Table of minimum direct gaps for crystals that contain sodium

The following 11 crystals that contain sodium are shown with minimum direct gaps. The calculations used GLLB-SC and were run in GPAW 26.7.0. The structures were relaxed with r2SCAN before these calculations. Unlike the other values, the mean atomic mass follows directly from the formula.

| crystal | structure | mean atomic mass (u) | minimum direct gap (eV) |
|---|---|---|---|
| NaSbS2 | C2/m | 52.22 | 0.98 |
| NaBr | Cmcm | 51.45 | 7.61 |
| NaReO4 | I4_1/a | 45.53 | 5.57 |
| NaCoO2 | R-3m | 28.48 | 2.53 |
| NaBiTe2 | I4_1/amd | 121.79 | 1.14 |
| Na3YBr6 | Fm-3m | 63.73 | 7.22 |
| Na2TaNbO6 | Fm-3m | 41.58 | 4.17 |
| NaGaTe2 | I-42d | 86.98 | 2.79 |
| Na2GeO3 | Cmc2_1 | 27.77 | 6.73 |
| NaBr | rock salt | 51.45 | 7.88 |
| NaNO2 | Imm2 | 17.25 | 4.62 |

Knowing the mean atomic mass of a crystal here says little about its minimum direct gap. The 3 crystals that contain bromine have a mean minimum direct gap of 7.57 eV. The rest average 3.57 eV.